**Calculated band gap, volume per atom and density of crystals that contain oxygen**

VASP calculations with vdW-DF-cx+U gave the band gap, volume per atom and density of the 11 crystals that contain oxygen tabulated below.

| crystal | structure | band gap (eV) | volume per atom (Å³) | density (g/cm³) |
|---|---|---|---|---|
| VO2 | fluorite | 0.00 | 8.911 | 5.15 |
| ZnCdO2 | R3m | 0.22 | 13.338 | 6.53 |
| CeO2 | fluorite | 2.31 | 13.534 | 7.04 |
| MgZnO2 | Cmmm | 2.42 | 12.134 | 4.16 |
| ZrMo2O8 | P-3m1 | 3.34 | 16.288 | 3.81 |
| ZrWMoO8 | P3m1 | 3.34 | 16.263 | 4.63 |
| ZrO2 | fluorite | 3.35 | 10.920 | 6.25 |
| ZrW2O8 | P-3m1 | 3.42 | 16.235 | 5.46 |
| HfO2 | fluorite | 3.79 | 10.627 | 10.96 |
| MgCO3 | R-3c | 5.03 | 9.348 | 3.00 |
| CaCO3 | R-3c | 5.07 | 12.278 | 2.71 |

In this table, the volume per atom does not follow the band gap in any clear way. The band gap of ZrMo2O8 (3.34 eV) nearly matches that of ZrO2 (3.35 eV), while the volume per atom differs clearly, 16.288 Å³ against 10.920 Å³.

Mean volume per atom: 14.927 Å³ for the 4 crystals that contain zirconium, 11.453 Å³ for the rest. The volume per atom ranges from 8.911 Å³ for VO2 to 16.288 Å³ for ZrMo2O8.